**Minimum direct gap, ionisation energy and electron affinity in films with (11-20) faces that contain sulfur, computed values**

Here you find calculated minimum direct gap, ionisation energy and electron affinity for 9 films with (11-20) faces that contain sulfur. The method is HSE06, and the program is VASP. Before these calculations, the structures were relaxed with a different method, PBE.

```
crystal,crystal structure,film,minimum direct gap (eV),ionisation energy (eV),electron affinity (eV)
MgPbSeS(11-20),R3m,8.1 Å,2.8,5.71,3.0
Cd3SeS2(11-20),P3m1,8.5 Å,2.5,6.52,4.0
Pb2SeS(11-20),R-3m,4.3 Å,2.5,5.29,3.0
GaInS3(11-20),R3c,12.9 Å,2.5,7.00,4.5
ZnAlInS4(11-20),R3m,7.9 Å,2.5,6.46,4.0
CdHgSeS(11-20),R3m,4.3 Å,2.4,6.25,3.8
Cu3AuSO(11-20),R3m,9.8 Å,1.9,6.03,4.1
NaScTeS(11-20),R3m,6.0 Å,1.9,5.10,3.2
ZnHg2SeS2(11-20),P3m1,8.3 Å,1.8,6.23,4.4
```

Compare the electron affinity and ionisation energy columns. Mostly, where the electron affinity is larger, the ionisation energy is higher too. Compare ZnHg2SeS2(11-20) (electron affinity 4.4 eV, ionisation energy 6.23 eV) with Cd3SeS2(11-20) (electron affinity 4.0 eV, ionisation energy 6.52 eV). ZnHg2SeS2(11-20) has the larger electron affinity, yet the lower ionisation energy.